Using VASP, we computed the Drude plasma energy and volume per atom of 12 crystals of two elements at the AM05 level. The results are listed in the table.

```
crystal  structure  Drude plasma energy (eV)  volume per atom (Å³)
AlB2        P6/mmm                      9.02                  8.44
HfB2        P6/mmm                      4.76                  9.69
TiC      rock salt                      3.57                  9.88
GaCo     CsCl type                      4.29                 11.42
ZnNi        P4/mmm                      6.38                 11.48
CoSi2     fluorite                      6.48                 12.43
LiAl         Fd-3m                      3.08                 15.84
HfOs     CsCl type                      4.55                 16.61
ScAs     rock salt                      3.16                 19.85
YSe      rock salt                      6.50                 23.07
YMg      CsCl type                      3.85                 26.78
CaLi     CsCl type                      5.38                 31.21
```

No systematic correlation between the volume per atom and the Drude plasma energy is apparent in these data. With a Drude plasma energy of 9.02 eV, AlB2 stands at the upper end of the range, while LiAl, at 3.08 eV, marks the lower end.